For 9 crystals of space group R-3m, the mean nearest-neighbour distance, density and formation energy are given in the following table. The values were obtained from calculations with r2SCAN in VASP. Unlike the other values, the mean atomic mass is not a calculated result. It is taken from the formula.

```
crystal     mean atomic mass (u)  mean nearest-neighbour distance (Å)  density (g/cm³)  formation energy (eV/atom)
TaNb4N5                    62.26                                2.195             9.63                     -1.1211
Cu3Ag2                     81.28                                2.581             9.63                      0.1147
InFe6Si                    59.75                                2.395             7.85                      0.0004
LiBi                      107.96                                3.056             7.48                     -0.3734
Zn2GaIn3O8                 48.07                                2.043             6.55                     -1.8219
Sn5Te2Se3                 108.57                                3.052             6.18                     -0.3439
Zr3HfS8                    59.05                                2.558             5.02                     -1.5064
Y2C                        63.27                                2.487             4.54                     -0.4792
Al3Ni                      34.91                                2.532             4.12                     -0.2375
```

It can be seen that mean atomic mass and mean nearest-neighbour distance mostly rise together: the crystals with a higher mean atomic mass usually have a larger mean nearest-neighbour distance. The trend does not hold everywhere. Compared with Al3Ni, TaNb4N5 has a higher mean atomic mass (62.26 u against 34.91 u), but its mean nearest-neighbour distance is smaller (2.195 Å against 2.532 Å). Of all crystals in the table, LiBi has the largest mean nearest-neighbour distance, 3.056 Å, while Zn2GaIn3O8 has the smallest mean nearest-neighbour distance, 2.043 Å.